The following table summarizes calculated mean nearest-neighbour distance, surface energy and minimum direct gap for 9 films with (10-10) faces. The calculations employed PBE as implemented in Quantum ESPRESSO.

<table>
<tr><th>crystal</th><th>crystal structure</th><th>film</th><th>mean nearest-neighbour distance (Å)</th><th>surface energy (J/m²)</th><th>minimum direct gap (eV)</th></tr>
<tr><td>MgTe(10-10)</td><td>wurtzite</td><td>12.0 Å</td><td>2.7623</td><td>0.3</td><td>2.43</td></tr>
<tr><td>CsInI2(10-10)</td><td>P-3m1</td><td>4.5 Å</td><td>3.5045</td><td>0.1</td><td>2.30</td></tr>
<tr><td>CdS(10-10)</td><td>wurtzite</td><td>10.9 Å</td><td>2.5086</td><td>0.3</td><td>1.44</td></tr>
<tr><td>GaIn5P6(10-10)</td><td>P31m</td><td>6.2 Å</td><td>2.4963</td><td>0.6</td><td>1.41</td></tr>
<tr><td>CdZnS2(10-10)</td><td>P6_3mc</td><td>10.4 Å</td><td>2.3641</td><td>0.4</td><td>1.23</td></tr>
<tr><td>Pb6SeS5(10-10)</td><td>P-3m1</td><td>7.4 Å</td><td>2.7479</td><td>0.3</td><td>1.07</td></tr>
<tr><td>MgZnO2(10-10)</td><td>R-3m</td><td>4.4 Å</td><td>1.9088</td><td>1.7</td><td>0.93</td></tr>
<tr><td>TiSiC2(10-10)</td><td>P6_3mc</td><td>14.0 Å</td><td>1.9100</td><td>1.9</td><td>0.53</td></tr>
<tr><td>HgS(10-10)</td><td>P6_3mc</td><td>7.4 Å</td><td>2.4842</td><td>0.2</td><td>0.49</td></tr>
</table>

Among the crystals considered, MgTe(10-10) has the largest minimum direct gap (2.43 eV), while HgS(10-10) has the smallest (0.49 eV). With some exceptions, the crystals with a larger minimum direct gap also show a larger mean nearest-neighbour distance. One departure from the trend concerns GaIn5P6(10-10) and Pb6SeS5(10-10): the minimum direct gap of GaIn5P6(10-10) is larger (1.41 eV versus 1.07 eV), yet its mean nearest-neighbour distance (2.4963 Å) is smaller than that of Pb6SeS5(10-10) (2.7479 Å). Another deviation is found for MgZnO2(10-10) relative to HgS(10-10). Despite a larger minimum direct gap (0.93 eV versus 0.49 eV), MgZnO2(10-10) has a mean nearest-neighbour distance of 1.9088 Å, which is smaller than the 2.4842 Å obtained for HgS(10-10).